# A table of bulk modulus and lattice parameter c for crystals of space group I4_1md

Calculations with PBE, carried out in GPAW 26.7.0, give the bulk modulus and lattice parameter c of the 7 crystals of space group I4_1md listed below.

| crystal | bulk modulus (GPa) | c (Å) |
|---|---|---|
| NbP | 189.1 | 11.45 |
| NbBi | 109.9 | 12.53 |
| Ba2O3 | 55.2 | 13.16 |
| NbN | 308.6 | 10.31 |
| TaGe | 157.8 | 11.98 |
| NbAs | 163.3 | 11.75 |
| TaAs | 176.2 | 11.75 |

Of all the entries, NbN reaches the highest bulk modulus and Ba2O3 the lowest bulk modulus, at 308.6 GPa and 55.2 GPa respectively. A tendency can be seen for the bulk modulus to be lower in crystals whose lattice parameter c is larger. Along the series NbN 308.6 GPa, NbP 189.1 GPa, NbAs 163.3 GPa, in which one element moves down its group, the bulk modulus falls at each step.